**Table of formation energy and mean nearest-neighbour distance for crystals that contain tin**

This entry collects 7 crystals that contain tin. For each one I list the formation energy and mean nearest-neighbour distance, calculated in VASP at the r2SCAN level.

| crystal | formation energy (eV/atom) | mean nearest-neighbour distance (Å) |
|---|---|---|
| ZnSnSbP (Pmm2) | −0.12 | 2.508 |
| GeSnO4 (Pmmm) | −1.79 | 1.947 |
| Ge4SnPb4C (R3m) | 0.51 | 2.585 |
| Zr3Sn3N8 (R3) | −0.71 | 2.055 |
| Ge2Sn2Te3Se (Cm) | −0.17 | 2.828 |
| Sr3Sn2O7 (Cmcm) | −2.61 | 2.157 |
| Ge4SnPb (I-4m2) | 0.13 | 2.573 |

The formation energy runs from −2.61 eV/atom for Sr3Sn2O7 up to 0.51 eV/atom for Ge4SnPb4C. Crystals with a larger mean nearest-neighbour distance mostly have a higher formation energy as well, though not in every case. One exception is Ge2Sn2Te3Se: its mean nearest-neighbour distance is larger than that of Ge4SnPb (2.828 Å against 2.573 Å), yet its formation energy is lower (−0.17 eV/atom against 0.13 eV/atom).